For 10 crystals of three elements, the effective hole mass and minimum direct gap were calculated with RPBE, using Quantum ESPRESSO, and are summarised in the table. All calculations were performed on structures relaxed with PBEsol. Unlike the other values, the mean atomic mass was not calculated but taken from the formula.

| crystal | structure | hole mass (mₑ) | mean atomic mass (u) | minimum direct gap (eV) |
|---|---|---|---|---|
| Zr2HfO6 | P-3m1 | 0.725 | 50.8 | 3.89 |
| TaAsO4 | Cmmm | 1.986 | 53.3 | 1.13 |
| NbInC2 | P6_3mc | 0.708 | 57.9 | 1.04 |
| Al2GaAs3 | I-4m2 | 0.193 | 58.1 | 1.38 |
| PbTiO3 | cubic perovskite | 0.441 | 60.6 | 1.66 |
| Al2SbAs | Pmn2_1 | 0.340 | 62.7 | 1.00 |
| Rb4PF | P-6m2 | 1.990 | 65.3 | 0.74 |
| TaGaC2 | P6_3mc | 3.482 | 68.7 | 1.20 |
| Hf2SN2 | P6_3/mmc | 0.445 | 83.4 | 2.08 |
| In2PBr | Pmn2_1 | 0.421 | 85.1 | 1.26 |

For the crystals listed, the effective hole mass shows no clear dependence on the minimum direct gap. Averaged over the 3 crystals that contain oxygen, the minimum direct gap is 2.23 eV. For the remaining crystals the average is 1.24 eV.